### Crystals of space group P2/c compared by Poisson's ratio, lattice parameter b and lattice parameter c

The following table gathers the Poisson's ratio, lattice parameter b and lattice parameter c of 6 crystals of space group P2/c. All values come from calculations with SevenNet-0+D3(BJ), carried out in SevenNet.

| crystal | Poisson's ratio | b (Å) | c (Å) |
|---|---|---|---|
| MgNb2O6 | 0.2823 | 5.802 | 5.11 |
| YNbO4 | 0.3184 | 5.450 | 5.35 |
| TaGaO4 | 0.3203 | 5.601 | 5.00 |
| NbBiO4 | 0.3205 | 5.691 | 5.42 |
| NbTlO4 | 0.3732 | 5.900 | 5.27 |
| LiLuF4 | 0.3971 | 5.195 | 5.19 |

The Poisson's ratio ranges from 0.2823 for MgNb2O6 up to 0.3971 for LiLuF4. In this table, the Poisson's ratio and the lattice parameter b show no clear relation to each other.